The volume per atom and density given here for 10 crystals that contain silicon are computed values. They come from PBEsol calculations carried out with the unnamed plane-wave code. Unlike the other columns, the mean atomic mass is not computed. It is fixed by the composition.

| crystal | structure | volume per atom (Å³) | mean atomic mass (u) | density (g/cm³) |
|---|---|---|---|---|
| MnSi | P4/mmm | 10.6 | 41.51 | 6.5 |
| FeSi | P2_13 | 10.7 | 41.97 | 6.5 |
| WSi2 | P6_222 | 13.3 | 80.00 | 10.0 |
| Ti3Si | P6_3/mmc | 15.1 | 42.92 | 4.7 |
| Ta3Si | Fm-3m | 16.4 | 142.73 | 14.5 |
| SiS2 | 2H-MoS2 type | 16.5 | 30.74 | 3.1 |
| LaAl2Ru2Si | P4/mmm | 18.8 | 70.52 | 6.2 |
| Si7Sn | P-43m | 21.6 | 39.41 | 3.0 |
| Lu3Si | Pmm2 | 21.9 | 138.25 | 10.5 |
| SiGe3 | R-3m | 22.0 | 61.49 | 4.6 |

Sorting by mean atomic mass roughly sorts the crystals by density as well. Where the mean atomic mass is higher, the density is usually higher. Compare SiGe3 with MnSi. The mean atomic mass is 61.49 u for SiGe3 and 41.51 u for MnSi. The density, however, is 4.6 g/cm³ for SiGe3 and 6.5 g/cm³ for MnSi, so that of SiGe3 is lower. SiGe3 has heavier atoms than MnSi but is still the less dense crystal. This follows entirely from the room its atoms take up. The volume per atom of SiGe3 is 22.0 Å³, while that of MnSi is 10.6 Å³. The density of Ta3Si is the highest in this set, at 14.5 g/cm³. At the other end, Si7Sn has a density of 3.0 g/cm³.